For this entry we calculated the mean nearest-neighbour distance and maximum zone-centre phonon frequency without LO shift of 13 crystals of two elements, using GFN1-xTB as implemented in tblite.

```
crystal  structure  mean nearest-neighbour distance (Å)  max. phonon at Γ, no LO shift (cm⁻¹)
AlP      rock salt                                2.589                                 208.5
TaRu11         R32                                2.662                                 212.1
NbRu11         R32                                2.679                                 223.6
Ge7Pb         Amm2                                2.528                                 226.5
SiGe7        P-43m                                2.487                                 305.4
SiGe3         Cmcm                                2.473                                 319.6
Ti2O     CdI2 type                                2.162                                 344.8
Ti2N     CdI2 type                                2.104                                 364.2
SiGe            P1                                2.455                                 368.7
VN       NiAs type                                2.016                                 455.5
Ge4C          Imma                                2.301                                 514.3
Ge2C         P-3m1                                2.089                                 553.0
SiC11        P-6m2                                1.525                                2183.1
```

No crystal in the table has a maximum zone-centre phonon frequency without LO shift above that of SiC11 (2183.1 cm⁻¹) or below that of AlP (208.5 cm⁻¹). On the whole, the maximum zone-centre phonon frequency without LO shift goes down as the mean nearest-neighbour distance goes up. Expect some exceptions.

An exception to watch for is NbRu11. Its mean nearest-neighbour distance of 2.679 Å is above the 2.589 Å of AlP, and still its maximum zone-centre phonon frequency without LO shift (223.6 cm⁻¹) is higher than that of AlP (208.5 cm⁻¹). For the 3 entries that contain carbon, the mean maximum zone-centre phonon frequency without LO shift comes to 1083.5 cm⁻¹. For all other entries it is 302.9 cm⁻¹.